## A table of degree of spin polarisation near the Fermi level and density of states near the Fermi level for crystals that contain arsenic

Below are 13 crystals that contain arsenic. For each one the table gives the degree of spin polarisation near the Fermi level and density of states near the Fermi level, as calculated with PBE+D3(BJ) in GPAW.

| crystal | degree of spin polarisation (%) | DOS within 0.2 eV of the Fermi level (states/eV per atom) |
|---|---|---|
| VAlAs2I2 (Cm) | 18.32 | 0.30 |
| VAsSe2S2 (P3m1) | 24.92 | 0.39 |
| VGaAs2I2 (Cm) | 27.87 | 0.42 |
| VSbAs2Br2 (P-6m2) | 26.16 | 0.43 |
| ScVAs3I3 (Pm) | 67.73 | 0.47 |
| Fe2AsCl (P4mm) | 22.97 | 0.47 |
| VSbAs2Cl2 (P3m1) | 27.36 | 0.48 |
| VInAs2Cl2 (Amm2) | 18.28 | 0.52 |
| V2AsPS6 (Cm) | 99.88 | 0.52 |
| Fe2AsI (P4mm) | 6.69 | 0.57 |
| NbFeAs2Cl2 (P-6m2) | 22.71 | 0.57 |
| VSbAs2I2 (P-6m2) | 34.74 | 0.61 |
| VBiAs2Cl2 (P-6m2) | 55.83 | 0.77 |

At the top end of the density of states near the Fermi level range sits VBiAs2Cl2 with 0.77 states/eV per atom, and at the bottom end sits VAlAs2I2 with 0.30 states/eV per atom. For these crystals, density of states near the Fermi level and degree of spin polarisation near the Fermi level do not follow each other in any clear way.